Below, the distance to the site's neighbours and change in volume per atom are listed for 14 point defects in crystals that contain indium. These values were obtained from calculations with SevenNet-0 in SevenNet.

```
crystal	crystal structure	defect	mean distance to neighbours (Å)	change in volume (%)
ScGa2InO6	P-3m1	Ge-doped, cell of 30 atoms	1.8839	0.51
InAlN2	Cm	25% O	2.1502	1.92
ScGaInN3	P3m1	Al-doped, cell of 24 atoms	2.1588	-0.86
AlIn3N4	P3m1	Pb-doped, cell of 32 atoms	2.2458	1.12
Hf3InN4	Pm-3m	Sc-doped, cell of 64 atoms	2.3025	-0.04
YSc2InN4	Pmmm	C-doped, cell of 32 atoms	2.3394	0.61
AlGa2InP4	Cm	12.5% Ge	2.4413	0.20
AlIn3SbAsP2	Pm	16.7% Zn	2.5343	-3.71
Al2In5Sb2As5	R3m	16.7% Si	2.5715	-0.28
In2AsP	P-4m2	Si-doped, cell of 32 atoms	2.5879	0.14
AlIn3P4	P-42m	12.5% Se, −2.4% biaxial strain in the (001) plane	2.6348	1.11
InNi3	Cu3Au type	Au-doped, cell of 32 atoms	2.7400	2.00
Ga2In3As5	I-4m2	20% Te	2.9407	7.07
La2InRu6Si3	Pmm2	Lu-doped, cell of 24 atoms	3.4843	-2.70
```

The change in volume per atom is largest for Ga2In3As5 with 20% Te (7.07 %) and smallest for AlIn3SbAsP2 with 16.7% Zn (-3.71 %). In this table, the change in volume per atom does not follow the distance to the site's neighbours in any clear way.